On the formation energy and maximum zone-centre phonon frequency without LO shift of crystals that contain bromine

For 7 crystals that contain bromine, formation energy and maximum zone-centre phonon frequency without LO shift were calculated with SevenNet-0+D3(BJ) in SevenNet and are tabulated below.

| crystal | structure | formation energy (eV/atom) | max. phonon at Γ, no LO shift (cm⁻¹) |
|---|---|---|---|
| Ti2BrN2F | Pmm2 | -1.889 | 551.07 |
| Ti2IBrN2 | Pmm2 | -1.480 | 498.97 |
| Sc2Br3F3 | R3 | -2.862 | 407.12 |
| Cs3Na3Br2O2 | Fmmm | -1.453 | 370.92 |
| LiGaBr4 | Cmmm | -1.213 | 315.99 |
| Mg2AsBr | R3m | -0.810 | 315.07 |
| Cs2Cu2Br3Cl3 | Cm | -1.199 | 222.05 |

Of all entries, Mg2AsBr has the highest formation energy, at -0.810 eV/atom, and Sc2Br3F3 the lowest, at -2.862 eV/atom. Crystals whose maximum zone-centre phonon frequency without LO shift is higher tend to have a lower formation energy. Compared with Sc2Br3F3, Ti2BrN2F has a higher maximum zone-centre phonon frequency without LO shift (551.07 cm⁻¹, 407.12 cm⁻¹) and still a higher formation energy (-1.889 eV/atom, -2.862 eV/atom).